The table below lists the work function and mean nearest-neighbour distance of 18 films with (100) faces, which I calculated with PBEsol in the unnamed code.

```
crystal        crystal structure                     film  work function (eV)  mean nearest-neighbour distance (Å)
PaSb2(100)                P4/nmm                    6.4 Å                3.88                                3.014
In3SbTe2(100)               Immm                    6.5 Å                4.33                                2.942
Ta8Pd(100)                I4/mmm                   19.3 Å                4.07                                2.784
GeSn(100)                      –  11 Å, Sn at the surface                4.32                                2.714
In3Ru(100)                     –  10 Å, In at the surface                4.12                                2.656
TiSi(100)                      –  11 Å, Ti at the surface                3.91                                2.609
TiMo6(100)                  C2/m                    8.9 Å                4.13                                2.551
Ni3Sn(100)                  Pmmn                    6.3 Å                4.86                                2.529
ThRhSi3(100)                I4mm                    8.5 Å                3.93                                2.492
Ta2Ni3(100)               P4/nmm                    4.7 Å                4.33                                2.489
HfTiSi2(100)              Pmn2_1                    5.5 Å                4.01                                2.476
TlCu2Se2(100)             I4/mmm                    3.8 Å                4.91                                2.454
YNi2Si2(100)              I4/mmm                    5.9 Å                4.25                                2.366
NiPtGe(100)                 Pmmn                    7.0 Å                4.87                                2.359
HfTiN(100)                  Cmmm                    3.5 Å                3.84                                2.093
Fe2B(100)                 I4/mcm                    5.0 Å                3.68                                2.064
VWN2(100)                   Imm2                    5.6 Å                4.51                                2.009
VMoC(100)                  I-4m2                    8.3 Å                4.36                                2.005
```

In this set, knowing the work function of a crystal tells me little about its mean nearest-neighbour distance. Taking only the 4 crystals that contain nickel, I get a mean work function of 4.58 eV, against 4.14 eV for all other entries.